**Calculated density of states near the Fermi level, layer spacing, energy above the bulk and mean nearest-neighbour distance of sheets that contain phosphorus**

The following table summarises the density of states near the Fermi level, layer spacing, energy above the bulk and mean nearest-neighbour distance of 6 sheets that contain phosphorus, each calculated with PBE+D3(BJ) as implemented in the unnamed plane-wave code.

| crystal | form | DOS within 0.2 eV of the Fermi level (states/eV per atom) | layer spacing (Å) | energy above the bulk (J/m²) | mean nearest-neighbour distance (Å) |
|---|---|---|---|---|---|
| TiGePTe2 | 3 layers | 0.445 | 9.941 | 0.6 | 2.652 |
| As4P3I3 | 4 layers | 0.338 | 7.152 | 0.4 | 2.463 |
| WPI | 2 layers | 0.494 | 6.244 | 1.4 | 2.560 |
| MoPBr | 2 layers | 0.536 | 6.222 | 1.1 | 2.496 |
| MoPI | 4 layers | 0.357 | 6.205 | 1.3 | 2.551 |
| NiPS3 | 2 layers | 0.249 | 6.190 | 0.4 | 2.126 |

The density of states near the Fermi level is highest for MoPBr (0.536 states/eV per atom) and lowest for NiPS3 (0.249 states/eV per atom). Looking down the table, one sees that the density of states near the Fermi level mostly follows the energy above the bulk: crystals with a higher energy above the bulk usually have a higher density of states near the Fermi level. The trend does not hold for WPI and MoPBr. Although WPI has the higher energy above the bulk of the two (1.4 J/m² against 1.1 J/m²), its density of states near the Fermi level is lower than that of MoPBr (0.494 states/eV per atom against 0.536 states/eV per atom).